## Outward shift of the neighbours, maximum shift of a host atom and density of states near the Fermi level of indium vacancies

The numbers below are calculated, not measured. They give outward shift of the neighbours, maximum shift of a host atom and density of states near the Fermi level for 11 indium vacancies, from r2SCAN runs in VASP 6.6.1.

```
crystal	crystal structure	defect	mean outward shift of neighbours (Å)	max. shift of a host atom (Å)	DOS within 0.4 eV of the Fermi level (states/eV per atom)
La3In	Cu3Au type	In vacancy, cell of 31 atoms	0.1	0.05	1.293
InAg3	P-3m1	In vacancy, cell of 35 atoms	-0.1	0.10	0.299
In2Ni	antifluorite	In vacancy, cell of 23 atoms	0.1	0.11	0.448
InP	rock salt	In vacancy, cell of 31 atoms	0.1	0.15	0.501
LuInAu2	Heusler	In vacancy, cell of 31 atoms	-0.2	0.15	0.398
LiInAg2	Heusler	In vacancy, cell of 31 atoms	-0.2	0.23	0.277
In2Au2BiSb	P-4m2	In vacancy (site 1 of 2), cell of 23 atoms	0.1	0.26	0.399
In	R-3m	In vacancy, cell of 26 atoms	-0.2	0.37	0.432
AlIn2SbP2	P-3m1	In vacancy, cell of 23 atoms	0.1	0.43	0.326
AlInB2P4	R3m	In vacancy, cell of 31 atoms	-0.5	0.74	0.135
LiIn2Pt	Heusler	In vacancy, cell of 31 atoms	-0.5	1.07	0.274
```

Of all these crystals, the In vacancy in La3In has the highest density of states near the Fermi level and the In vacancy in AlInB2P4 the lowest. The values are 1.293 states/eV per atom and 0.135 states/eV per atom. Crystals with a larger outward shift of the neighbours mostly have a higher density of states near the Fermi level as well. It's a tendency, not a rule. Compare the In vacancy in AlIn2SbP2 with the In vacancy in In. The In vacancy in AlIn2SbP2 has a larger outward shift of the neighbours (0.1 Å against -0.2 Å). Its density of states near the Fermi level, though, is lower: 0.326 states/eV per atom against 0.432 states/eV per atom. The In vacancy in InAg3 does not follow the tendency either, compared with the In vacancy in LuInAu2. Its outward shift of the neighbours is larger, at -0.1 Å against -0.2 Å. Its density of states near the Fermi level is lower, though, at 0.299 states/eV per atom against 0.398 states/eV per atom.